### Crystals of two elements and their bulk modulus and Debye temperature

The table below lists the bulk modulus and Debye temperature of 16 crystals of two elements, calculated with PBE in GPAW.

```
crystal	bulk modulus (GPa)	elastic Debye temperature (K)
CrSi2 (P6_422)	202	806
RuS2 (Pa-3)	173	597
ScP (rock salt)	98	541
NaH (rock salt)	23	505
AlNi (CsCl type)	161	504
NbRh3 (Cu3Au type)	250	485
BSb (wurtzite)	95	470
Al3Ni (Cu3Au type)	112	411
HfS (WC type)	154	391
MgAl (WC type)	52	389
KCl (CsCl type)	20	226
RbF (rock salt)	25	216
BaCl2 (fluorite)	30	191
CdTe (P3_121)	39	169
NaBi (P4/mmm)	29	163
Sr7Ca (Fm-3m)	13	137
```

At 250 GPa, the bulk modulus of NbRh3 is the highest in the table, while Sr7Ca has the lowest, 13 GPa. Where the bulk modulus is higher, the Debye temperature is in most cases higher too. For HfS and NaH, the tendency is reversed. Although HfS has the higher bulk modulus (154 GPa against 23 GPa), its Debye temperature of 391 K is lower than that of NaH, 505 K.